Calculated minimum direct gaps of crystals of space group P3_121 that contain oxygen

Below are the minimum direct gaps of 10 crystals of space group P3_121 that contain oxygen, as calculated using GLLB-SC in GPAW. All structures were first relaxed at the PBEsol level. Mean atomic masses are taken from the formulae rather than from the calculations.

| crystal | minimum direct gap (eV) | mean atomic mass (u) |
|---|---|---|
| HfO2 | 9.00 | 70 |
| SnO2 | 4.20 | 50 |
| Ga2O3 | 4.15 | 37 |
| GeO2 | 6.32 | 35 |
| TiO2 | 5.95 | 27 |
| SrLi2SiO4 | 8.93 | 24 |
| Al2O3 | 7.19 | 20 |
| AlPO4 | 9.93 | 20 |
| SiO2 | 9.88 | 20 |
| B2O3 | 11.18 | 14 |

There is a general tendency for the mean atomic mass to be lower where the minimum direct gap is larger. HfO2 and TiO2 are an exception: the minimum direct gap of HfO2 is larger (9.00 eV against 5.95 eV), but its mean atomic mass of 70 u is higher than that of TiO2 (27 u). Of the crystals listed, B2O3 has the largest minimum direct gap (11.18 eV) and Ga2O3 the smallest (4.15 eV). HfO2 and SrLi2SiO4 have nearly the same minimum direct gap (9.00 eV and 8.93 eV) but clearly different mean atomic masses (70 u and 24 u). The minimum direct gap decreases steadily down the group: SiO2 9.88 eV, GeO2 6.32 eV, SnO2 4.20 eV.